## Bulk modulus and estimated Vickers hardness of crystals that contain tin

Calculated values of bulk modulus and estimated Vickers hardness for 11 crystals that contain tin follow. Method: MACE-MPA-0, program: MACE 0.3.16.

```
crystal     structure  bulk modulus (GPa)  estimated Vickers hardness (GPa)
Ge5Sn7           P3m1               44.31                               2.3
Ge5Sn3          P-43m               52.90                               3.3
Ge2SnC            R3m               91.84                               5.0
Si2Ge2SnC        P3m1               82.33                               5.2
GeSn3C2          Imm2               91.99                               5.3
Si7Ge8Sn           Cm               70.70                               5.6
Si6Ge2SnC3         Cm              110.48                               6.2
Si8Ge3Sn         P3m1               75.30                               6.2
Si22SnC            P1               75.22                               6.7
Si3GeSn2N8         Cc              155.42                              10.1
SnC7            P-43m              214.87                              18.5
```

Crystals with a higher bulk modulus mostly have a higher estimated Vickers hardness as well. Compare GeSn3C2 with Si22SnC: bulk modulus 91.99 GPa and 75.22 GPa, estimated Vickers hardness 5.3 GPa and 6.7 GPa. Here the higher bulk modulus comes with the lower estimated Vickers hardness. Ge2SnC is another exception. Its bulk modulus is higher than that of Si7Ge8Sn (91.84 GPa against 70.70 GPa), yet its estimated Vickers hardness is lower than that of Si7Ge8Sn (5.0 GPa against 5.6 GPa). SnC7 has the highest bulk modulus in the table, 214.87 GPa, and Ge5Sn7 the lowest, 44.31 GPa.

Some of these crystals exist only on paper, and calculations of this kind do not show which of them can be made.